**Crystals of three elements: calculated maximum atomic orbital moment, maximum atomic spin moment and density of states near the Fermi level**

We calculated the maximum atomic orbital moment, maximum atomic spin moment and density of states near the Fermi level of 6 crystals of three elements with LDA+SOC, using VASP, and the results are collected in the following table. These calculations were performed on structures relaxed earlier with r2SCAN. The mean atomic mass was obtained from the formula and not from the calculations.

| crystal | structure | mean atomic mass (u) | max. orbital moment of an atom (μB) | max. spin moment of an atom (μB) | DOS within 0.2 eV of the Fermi level (states/eV per atom) |
|---|---|---|---|---|---|
| SrRuO3 | I4/mcm | 47.34 | 0.012 | 0.85 | 0.7 |
| Mn2SiGe | P2_1 | 52.65 | 0.029 | 1.08 | 0.9 |
| Fe2NiSe4 | C2/m | 69.47 | 0.081 | 1.92 | 1.0 |
| Mn6AlNi | Pm-3 | 51.91 | 0.049 | 2.27 | 1.9 |
| Fe2CoPt5 | I4/mmm | 143.25 | 0.086 | 2.96 | 1.0 |
| Fe2NiPt5 | I4/mmm | 143.22 | 0.084 | 3.01 | 1.2 |

The maximum atomic orbital moment tends to be larger where the maximum atomic spin moment is larger, although the trend is not strict. Not all crystals follow this pattern. The maximum atomic spin moment is larger for Mn6AlNi (2.27 μB) than for Fe2NiSe4 (1.92 μB), whereas the maximum atomic orbital moment of Mn6AlNi (0.049 μB) is smaller than that of Fe2NiSe4 (0.081 μB).